The table lists 8 films that contain ruthenium with their density of states near the Fermi level, mean nearest-neighbour distance and surface energy. All values were calculated with PBEsol in the unnamed code.

| crystal | crystal structure | film | DOS within 0.2 eV of the Fermi level (states/eV per atom) | mean nearest-neighbour distance (Å) | surface energy (J/m²) |
|---|---|---|---|---|---|
| TaNb3Ru4(010) | Cmmm | 17.8 Å | 0.85 | 2.6294 | 3.16 |
| IrRu(100) | C2/m | 8.8 Å | 1.21 | 2.6291 | 2.83 |
| CoRuSi2(100) | P2_1 | 4.6 Å | 0.94 | 2.3083 | 2.78 |
| TiRu2Si(110) | Heusler | 10.5 Å | 0.44 | 2.5258 | 2.77 |
| TiAl5Ru6(010) | Cmmm | 19.0 Å | 0.81 | 2.5673 | 2.50 |
| Al2RhRu(110) | P4/mmm | 8.4 Å | 0.64 | 2.5444 | 2.46 |
| RuO2(001) | rutile | 10.8 Å | 0.43 | 1.8946 | 1.97 |
| RuO3(11-20) | P6_322 | 4.7 Å | 0.63 | 1.7536 | 0.77 |

Crystals with a higher density of states near the Fermi level mostly have a higher surface energy as well. This is a tendency, and exceptions occur. Al2RhRu(110) and TiRu2Si(110) go against this tendency. Al2RhRu(110) has the higher density of states near the Fermi level of the two (0.64 states/eV per atom against 0.44 states/eV per atom). Yet its surface energy is lower (2.46 J/m² against 2.77 J/m²). Al2RhRu(110) and RuO3(11-20) have nearly the same density of states near the Fermi level, at 0.64 states/eV per atom and 0.63 states/eV per atom. Their values of the surface energy differ clearly, at 2.46 J/m² and 0.77 J/m². Among these crystals, the density of states near the Fermi level is highest for IrRu(100) (1.21 states/eV per atom). It is lowest for RuO2(001) (0.43 states/eV per atom).